We calculated the mean nearest-neighbour distance and density of 13 crystals of space group P-42m with PET-MAD-S 1.6. The calculations used UPET 0.3.1. The table gives the results. The mean atomic mass comes from the chemical formula, not from the calculations.

```
crystal       mean nearest-neighbour distance (Å)  density (g/cm³)  mean atomic mass (u)
GeSnPb6                                      2.85              7.8                   179
Ta2SiGe4Pb                                   2.49              7.1                   111
In4Sb2AsP                                    2.66              5.5                   101
Li6WSiTe8                                    2.61              3.7                    80
AlGaIn2As4                                   2.51              5.1                    78
AlGa2InAs4                                   2.49              5.0                    73
TiSi2Ge4Sn                                   2.46              4.4                    64
ZnCdCu4Sn2S8                                 2.34              4.7                    58
AlGa2InP4                                    2.40              3.9                    51
YScGa2N4                                     2.04              5.0                    41
Li6WSnS8                                     2.37              2.3                    38
Li6WGeS8                                     2.30              2.2                    35
Li6WSiS8                                     2.26              2.0                    32
```

The largest mean nearest-neighbour distance in the table belongs to GeSnPb6 (2.85 Å). The smallest mean nearest-neighbour distance belongs to YScGa2N4 (2.04 Å). In most cases, a larger mean nearest-neighbour distance goes with a higher mean atomic mass. An exception is Li6WSiTe8. Its mean nearest-neighbour distance of 2.61 Å is larger than the 2.49 Å of Ta2SiGe4Pb. Its mean atomic mass of 80 u is lower than the 111 u of Ta2SiGe4Pb.